Results for crystals of space group P4/mmm that contain carbon, formation energy and mean nearest-neighbour distance

This log entry collects the formation energy and mean nearest-neighbour distance of 11 crystals of space group P4/mmm that contain carbon, calculated at the PBE level in the unnamed plane-wave code.

| crystal | formation energy (eV/atom) | mean nearest-neighbour distance (Å) |
|---|---|---|
| Sc2CN | −1.0248 | 2.2954 |
| ZrNbC2 | −0.7626 | 2.2900 |
| TaNbC2 | −0.6354 | 2.2401 |
| Sr6SeCN2 | −0.3480 | 2.7206 |
| Cr2CN | −0.1172 | 2.0482 |
| Na4Cd2CS2 | −0.0768 | 2.6335 |
| Nb2SiC | −0.0091 | 2.4194 |
| Rb4Cd2CS2 | 0.0674 | 3.0003 |
| Ta2SiC | 0.0938 | 2.4146 |
| V2SiC | 0.1968 | 2.2735 |
| Co2Ir2C | 0.3728 | 2.1077 |

Looking down the formation energy column, the values run from −1.0248 eV/atom for Sc2CN to 0.3728 eV/atom for Co2Ir2C. For this set, mean nearest-neighbour distance shows no obvious dependence on formation energy. Among the 3 crystals that contain silicon, the mean formation energy comes to 0.0938 eV/atom, while the others have a mean of −0.3156 eV/atom.